**Results for crystals of space group P31m that contain sulfur: effective electron mass and band gap**

The table below lists the effective electron mass and band gap of 8 crystals of space group P31m that contain sulfur, all calculated with PBEsol in VASP.

| crystal | electron mass (mₑ) | band gap (eV) |
|---|---|---|
| Zn3Be3TeSe3S2 | 0.45 | 2.46 |
| Mg3TeS2 | 0.24 | 2.19 |
| Mg3SeS2 | 0.23 | 3.00 |
| Mg3Zn2CdSe3S3 | 0.15 | 1.73 |
| Mg3Zn3Cd4Hg2S12 | 0.15 | 1.24 |
| Mg3Zn6Cd3Se11S | 0.10 | 0.90 |
| Cd3SeS2 | 0.09 | 0.83 |
| Cd6TeSe3S2 | 0.07 | 0.72 |

Looking at the effective electron mass, the largest value belongs to Zn3Be3TeSe3S2 (0.45 mₑ) and the smallest to Cd6TeSe3S2 (0.07 mₑ). The band gap and the effective electron mass largely go together in this set: a larger band gap usually comes with a larger effective electron mass.

The trend does not hold for Mg3SeS2 and Zn3Be3TeSe3S2. Although the band gap of Mg3SeS2 is larger (3.00 eV versus 2.46 eV), its effective electron mass (0.23 mₑ) is smaller than that of Zn3Be3TeSe3S2 (0.45 mₑ). The 5 crystals that contain cadmium have a mean effective electron mass of 0.11 mₑ, compared with 0.31 mₑ for the rest. The band gaps reported here come from PBEsol, which usually places them lower than measurements do.